### Work function and density of states near the Fermi level calculated for films with (001) faces

For 14 films with (001) faces, the work function and density of states near the Fermi level were obtained from PBEsol calculations in GPAW 26.7.0 and are collected in the following table.

| crystal | crystal structure | film | work function (eV) | DOS within 0.2 eV of the Fermi level (states/eV per atom) |
|---|---|---|---|---|
| Rh(001) | fcc | 9.4 Å | 5.20 | 1.52 |
| NiCu6(001) | C2/m | 7.5 Å | 4.65 | 0.44 |
| Li4RhH4(001) | I4/m | 4.0 Å | 3.07 | 0.24 |
| Zn2Cu5(001) | C2/m | 17.5 Å | 4.58 | 0.34 |
| Pd3Bi2As4(001) | – | 9 Å, Bi at the surface | 4.39 | 0.51 |
| Ti2FeS4(001) | C2/m | 5.1 Å | 5.14 | 0.70 |
| Zr2HfN3(001) | Immm | 14.4 Å | 2.91 | 0.37 |
| Al5Co(001) | – | 13 Å, Al at the surface | 4.15 | 0.54 |
| TiNiSi(001) | Pnma | 10.4 Å | 4.00 | 0.83 |
| CaSi(001) | – | 8 Å, Ca at the surface | 3.49 | 0.48 |
| HfTiSi4(001) | – | 8 Å, Hf at the surface | 3.66 | 0.54 |
| HfC(001) | rock salt | 18.4 Å | 4.19 | 0.12 |
| Zr2Hf3Si10(001) | – | 9 Å, Zr at the surface | 4.32 | 0.35 |
| AgAu4(001) | C2/m | 12.3 Å | 5.03 | 0.29 |

Among the crystals considered, Rh(001) has the largest work function, at 5.20 eV, while the smallest work function, 2.91 eV, is obtained for Zr2HfN3(001). When the work function is compared with the density of states near the Fermi level, no clear pattern emerges.